**Crystals of space group I4/mmm: longitudinal speed of sound, elastic constant C33, density and basal-plane thermal expansion coefficient at 300 K**

The table below lists 8 crystals of space group I4/mmm with their longitudinal speed of sound, elastic constant C33, density and basal-plane thermal expansion coefficient at 300 K. All values were calculated with PET-OMAD-S in UPET.

```
crystal,longitudinal speed of sound (km/s),C33 (GPa),density (g/cm³),basal-plane thermal expansion coefficient at 300 K (×10⁻⁶/K)
Sc3AlN4,10.026,432,4.30,15
Al2GaN3,9.688,392,5.28,8
VAl3,7.899,248,3.80,13
NbGa3,5.144,237,8.11,15
LuAu2,3.194,216,16.19,15
Na2HgO2,3.705,171,5.99,27
BaO2,4.712,142,5.79,35
Al3Ag,4.989,139,4.78,31
```

Crystals with a higher longitudinal speed of sound tend to have a lower density, though not in every case. An example that breaks the pattern: NbGa3 (longitudinal speed of sound 5.144 km/s, density 8.11 g/cm³) and BaO2 (longitudinal speed of sound 4.712 km/s, density 5.79 g/cm³). Although the longitudinal speed of sound of NbGa3 is higher, its density is higher. The mean density is 4.54 g/cm³ for the 4 crystals that contain aluminium and 9.02 g/cm³ for all others. LuAu2 comes out on top in density, at 16.19 g/cm³, while VAl3 sits at the bottom with 3.80 g/cm³.